## Data on transverse speed of sound and Young's modulus for crystals that contain platinum

For 11 crystals that contain platinum, the transverse speed of sound and Young's modulus were calculated with EAM using LAMMPS 22 Jul 2025 and are given below.

\begin{tabular}{lrrr}
\hline
crystal & structure & transverse speed of sound (km/s) & Young's modulus (GPa) \\
\hline
Fe2Ni9Pt & P-3m1 & 2.6 & 192.7 \\
Cu3AgPt2 & Pm & 1.8 & 118.3 \\
NiCu9Pt2 & Cmmm & 2.2 & 153.5 \\
Ta8Ni3Pt & Ibam & 1.9 & 147.3 \\
Pd5Pt3Mo4 & C2 & 1.5 & 85.1 \\
Co3Pt2 & P-3m1 & 2.1 & 171.3 \\
NiCu2Pt & P4/mmm & 2.1 & 159.5 \\
Ta5Pt2W & P-4m2 & 1.9 & 173.2 \\
Co5Ni4Pt & P3m1 & 2.5 & 171.0 \\
TiCu4Pt & F-43m & 2.5 & 176.1 \\
FeCoNi8PdPt & Pm & 2.5 & 173.6 \\
\hline
\end{tabular}

With 192.7 GPa, Fe2Ni9Pt shows the highest Young's modulus. Pd5Pt3Mo4 shows the lowest, with 85.1 GPa. A higher Young's modulus mostly goes with a higher transverse speed of sound. Ta5Pt2W departs from this trend: its Young's modulus of 173.2 GPa exceeds the 153.5 GPa of NiCu9Pt2, yet its transverse speed of sound of 1.9 km/s is lower than the 2.2 km/s of NiCu9Pt2. The Young's modulus of Ta5Pt2W, 173.2 GPa, is close to that of FeCoNi8PdPt, 173.6 GPa. Their transverse speeds of sound, 1.9 km/s and 2.5 km/s, are not.